Computed defect formation energy and maximum shift of a host atom for sulfur interstitials

The table lists the defect formation energy and maximum shift of a host atom of 12 sulfur interstitials, calculated with PBEsol in VASP 6.6.1.

| crystal | crystal structure | defect | defect formation energy (eV) | max. shift of a host atom (Å) |
|---|---|---|---|---|
| Co3S4 | Fd-3m | S interstitial, cell of 29 atoms | 3.413 | 1.312 |
| CdZnS2 | P-4m2 | S interstitial, cell of 33 atoms | 1.515 | 1.131 |
| SrS2 | I4/mcm | S interstitial, cell of 25 atoms | 1.533 | 0.857 |
| MgSnS2 | Pmmm | S interstitial, cell of 25 atoms | 1.250 | 0.584 |
| ZrTiS4 | P2_1/m | S interstitial, cell of 25 atoms | 1.471 | 0.374 |
| PbS2 | I4/mcm | S interstitial, cell of 25 atoms | 1.396 | 0.881 |
| NaS | P6_3/mmc | S interstitial, +1% biaxial strain in the (0001) plane, cell of 33 atoms | 2.242 | 1.325 |
| RbCu4S3 | P4/mmm | S interstitial, cell of 33 atoms | 1.442 | 0.975 |
| ZnS | zinc blende | S interstitial, cell of 33 atoms | 3.980 | 1.046 |
| NaYS2 | R-3m | S interstitial, cell of 29 atoms | 1.490 | 1.079 |
| CuRh2S4 | spinel | S interstitial, cell of 29 atoms | 2.006 | 0.897 |
| SrMg2CS | P3m1 | S interstitial, cell of 31 atoms | -0.372 | 0.609 |

Where the defect formation energy is higher, the maximum shift of a host atom is mostly larger too. Counter to this tendency, the maximum shift of a host atom of the S interstitial in SrS2 (0.857 Å) is smaller than that of the S interstitial in RbCu4S3 (0.975 Å), even though the defect formation energy of the S interstitial in SrS2 is higher (1.533 eV vs 1.442 eV). The defect formation energy hardly separates the S interstitial in ZrTiS4 (1.471 eV) from the S interstitial in NaYS2 (1.490 eV), while the maximum shift of a host atom does: 0.374 Å against 1.079 Å.

The defects are neutral, and their energies refer to atoms exchanged with the pure elements.